# Band gap and volume per atom of crystals of space group C2/m that contain oxygen, calculated values

The following table gives band gap and volume per atom for 12 crystals of space group C2/m that contain oxygen. The values were obtained from optB88-vdW calculations performed with SIESTA. Mean atomic mass is included as a quantity fixed by the formula, independent of the calculations.

| crystal | band gap (eV) | mean atomic mass (u) | volume per atom (Å³) |
|---|---|---|---|
| LiCuO2 | 0.165 | 26 | 9.6 |
| MgGeO3 | 2.075 | 29 | 10.6 |
| TaNbV2O8 | 0.000 | 42 | 11.1 |
| Ti2NbMoO8 | 0.000 | 34 | 11.2 |
| V2CdO6 | 2.134 | 34 | 12.0 |
| HfTa3O8 | 0.000 | 71 | 12.1 |
| YScO3 | 3.780 | 36 | 12.5 |
| CdSnO3 | 0.453 | 56 | 14.2 |
| ZrHfO4 | 4.029 | 56 | 14.4 |
| HfSnO4 | 2.795 | 60 | 14.4 |
| HfO2 | 4.813 | 70 | 14.7 |
| ZrO2 | 4.280 | 41 | 15.1 |

As a rule, though not without exception, the crystals with a larger band gap also show a larger volume per atom. MgGeO3 and HfTa3O8 run against this tendency. The band gap of MgGeO3 is larger (2.075 eV against 0.000 eV), yet its volume per atom is smaller (10.6 Å³ against 12.1 Å³). The largest volume per atom in the table belongs to ZrO2 (15.1 Å³). The smallest belongs to LiCuO2 (9.6 Å³). Averaged over the 4 crystals that contain hafnium, the volume per atom is 13.9 Å³. For the remaining crystals the mean is 12.0 Å³.